We calculate the electron affinity, mean nearest-neighbour distance, ionisation energy and minimum direct gap of 9 films that contain scandium with r2SCAN, running the unnamed code, and collect the results in this table.

\begin{tabular}{lrrrrrr}
\hline
crystal & crystal structure & film & electron affinity (eV) & mean nearest-neighbour distance (Å) & ionisation energy (eV) & minimum direct gap (eV) \\
\hline
Sc2TiSiO7(010) & Cm & 13.0 Å & 2.222 & 1.7716 & 6.5 & 4.288 \\
ScVO4(001) & I4\_1/a & 13.2 Å & 5.338 & 1.7897 & 8.1 & 2.772 \\
ScAl2InO6(001) & P2\_1/c & 7.7 Å & 4.047 & 1.8350 & 6.1 & 2.094 \\
ScTaO4(010) & C2/c & 5.4 Å & 2.506 & 1.8976 & 6.7 & 4.189 \\
Sc2GaN3(100) & Cmc2\_1 & 16.1 Å & 1.668 & 2.0030 & 3.0 & 1.379 \\
NaLi2Sc3N3Cl3(010) & Cm & 5.0 Å & 2.500 & 2.0792 & 5.0 & 2.500 \\
Sc3GaN4(100) & I4/mmm & 6.7 Å & 2.571 & 2.1566 & 4.0 & 1.385 \\
YScInN3(11-20) & P3m1 & 10.1 Å & 2.458 & 2.1763 & 3.8 & 1.298 \\
ScN(001) & rock salt & 13.4 Å & 3.332 & 2.2053 & 3.7 & 0.353 \\
\hline
\end{tabular}

The ionisation energy and the minimum direct gap tend to rise together: a higher ionisation energy usually comes with a larger minimum direct gap. Compare ScVO4(001) with Sc2TiSiO7(010): ScVO4(001) has a higher ionisation energy (8.1 eV against 6.5 eV), and still its minimum direct gap is smaller (2.772 eV against 4.288 eV). Averaged over the 4 crystals that contain oxygen, the minimum direct gap comes to 3.336 eV. The other crystals give a mean of 1.383 eV. ScN(001) shows the smallest minimum direct gap (0.353 eV), while Sc2TiSiO7(010) shows the largest (4.288 eV).